The table lists 9 films that contain arsenic with their minimum direct gap, electron affinity and ionisation energy. Every value comes from my LDA calculations in CP2K. The structures themselves come from an earlier relaxation with PBEsol.

| crystal | crystal structure | film | minimum direct gap (eV) | electron affinity (eV) | ionisation energy (eV) |
|---|---|---|---|---|---|
| AlGa2SbAs2(100) | Pmn2_1 | 8.2 Å | 1.02 | 4.2 | 5.0 |
| Ga5SbAs2P2(010) | Cm | 4.0 Å | 1.65 | 3.8 | 5.3 |
| AlGa2As3(11-20) | P3m1 | 10.1 Å | 1.12 | 4.4 | 5.1 |
| Na3AsS4(001) | I-43m | 10.5 Å | 1.63 | 4.4 | 6.0 |
| Al2In2As3P(010) | Cm | 10.3 Å | 1.19 | 4.4 | 5.3 |
| Al2GaAs3(100) | I-4m2 | 10.0 Å | 1.24 | 4.5 | 5.2 |
| Al4AsP3(11-20) | R3m | 9.8 Å | 1.09 | 4.8 | 5.7 |
| Ga5InAs6(010) | Cm | 6.1 Å | 0.59 | 4.9 | 5.1 |
| Ga5As4P(11-20) | R3m | 6.0 Å | 0.49 | 5.0 | 5.1 |

I see a general trend: a larger electron affinity usually comes with a smaller minimum direct gap. Al2GaAs3(100) and AlGa2SbAs2(100) don't fit the trend. Although Al2GaAs3(100) has the larger electron affinity (4.5 eV versus 4.2 eV), its minimum direct gap is larger: 1.24 eV against 1.02 eV. The minimum direct gap ranges from 0.49 eV for Ga5As4P(11-20) up to 1.65 eV for Ga5SbAs2P2(010).